Volume per atom, density of states near the Fermi level and density were calculated for 17 crystals of space group P6/mmm with LDA in SIESTA 5.4.2 and are collected below. Note on mean atomic mass: derived from the formula only.

\begin{tabular}{lrrrr}
\hline
crystal & volume per atom (Å³) & mean atomic mass (u) & DOS within 0.2 eV of the Fermi level (states/eV per atom) & density (g/cm³) \\
\hline
HfB2 & 9.540 & 66.7 & 0.1 & 11.6 \\
ZrB2 & 9.901 & 37.6 & 0.1 & 6.3 \\
AlB2 & 8.346 & 16.2 & 0.1 & 3.2 \\
ScB2 & 9.584 & 22.2 & 0.3 & 3.8 \\
NbAu2 & 16.504 & 162.3 & 0.3 & 16.3 \\
NbB2 & 8.970 & 38.2 & 0.3 & 7.1 \\
SrAu5 & 20.457 & 178.7 & 0.3 & 14.5 \\
RhPb & 20.393 & 155.1 & 0.4 & 12.6 \\
CuSn & 18.181 & 91.1 & 0.4 & 8.3 \\
BaAu5 & 21.202 & 187.0 & 0.4 & 14.6 \\
SrGa2Au3 & 19.860 & 136.3 & 0.4 & 11.4 \\
MoB2 & 8.528 & 39.2 & 0.5 & 7.6 \\
NbGa2 & 15.390 & 77.5 & 0.5 & 8.4 \\
Ni3AuSn2 & 15.749 & 101.7 & 0.6 & 10.7 \\
Ni3Sn2Sb & 16.407 & 89.2 & 0.7 & 9.0 \\
VAl2 & 14.064 & 35.0 & 0.9 & 4.1 \\
YRu3Si2 & 15.525 & 74.7 & 0.9 & 8.0 \\
\hline
\end{tabular}

- The highest density belongs to NbAu2 (16.3 g/cm³) and the lowest to AlB2 (3.2 g/cm³).
- Crystals with a higher mean atomic mass mostly have a higher density as well.
- Counterexample: mean atomic mass of CuSn is higher than that of HfB2 (91.1 u, 66.7 u), yet the density of CuSn is lower (8.3 g/cm³, 11.6 g/cm³).
- The volume per atom of CuSn is 18.181 Å³, that of HfB2 is 9.540 Å³. This is why CuSn ends up less dense than HfB2 despite its heavier atoms.